Values of volume per atom and minimum direct gap for crystals of space group I-42m

This table lists the volume per atom and minimum direct gap of 9 crystals of space group I-42m, calculated with WC in SIESTA. The mean atomic mass isn't a calculated result. It follows directly from the formula.

```
crystal,mean atomic mass (u),volume per atom (Å³),minimum direct gap (eV)
ZnAu2SiS4,77.0,20.4,0.46
NaAg2SbS4,61.1,25.1,0.59
Cs3TaO8,59.0,18.0,3.31
NaLaHf2O6,61.5,13.2,3.97
SrCaZr2O6,40.6,13.4,3.70
K3TaO8,35.5,14.8,3.22
Li2HgSiSe4,69.8,23.6,1.49
Rb3TaO8,47.1,16.3,3.27
NaLaSn2O6,49.5,13.2,1.51
```

In most cases, the crystals with a larger volume per atom show a smaller minimum direct gap. Cs3TaO8 and NaLaSn2O6 go against the trend. With 18.0 Å³ against 13.2 Å³, Cs3TaO8 has the larger volume per atom, yet its minimum direct gap of 3.31 eV is larger than the 1.51 eV of NaLaSn2O6.